Below are mean nearest-neighbour distance and formation energy for 17 crystals of space group R3m. All numbers come from our own PET-OMat-S+D3(BJ) calculations in UPET 0.3.1.

```
crystal      mean nearest-neighbour distance (Å)  formation energy (eV/atom)
As2Te2Se                                    2.78                     -0.0442
SbAsTe2S                                    2.84                     -0.1372
In4As3P                                     2.61                     -0.1655
Sb2Te2S                                     2.90                     -0.1665
BiSb3Te4S2                                  2.91                     -0.1983
Al3In2SbAs4                                 2.53                     -0.2117
Sb2TeSe2                                    2.91                     -0.2377
GaBiTe2Se                                   2.88                     -0.2413
Cd2PI                                       2.61                     -0.2646
Ga4As3P                                     2.42                     -0.3110
Cd3HgTe3S                                   2.67                     -0.3349
Al3In2AsP4                                  2.40                     -0.3749
ZnSnSe2                                     2.56                     -0.3994
GaAlP2                                      2.36                     -0.4913
GaSe                                        2.46                     -0.5573
Ga2SeS                                      2.41                     -0.6295
Al4Se3S                                     2.42                     -0.7075
```

We see a general tendency for a higher formation energy to go with a larger mean nearest-neighbour distance. Not every pair follows the pattern. For As2Te2Se and Sb2TeSe2, the formation energies are -0.0442 eV/atom and -0.2377 eV/atom, so As2Te2Se has the higher formation energy, yet the mean nearest-neighbour distances are 2.78 Å and 2.91 Å, and the mean nearest-neighbour distance of As2Te2Se is the smaller one. Likewise, the comparison of In4As3P with GaBiTe2Se runs against the tendency. In4As3P has the higher formation energy, -0.1655 eV/atom compared with -0.2413 eV/atom, but its mean nearest-neighbour distance of 2.61 Å is smaller than the 2.88 Å we compute for GaBiTe2Se.

The calculations say nothing about whether all these crystals can be made. Some exist only on paper.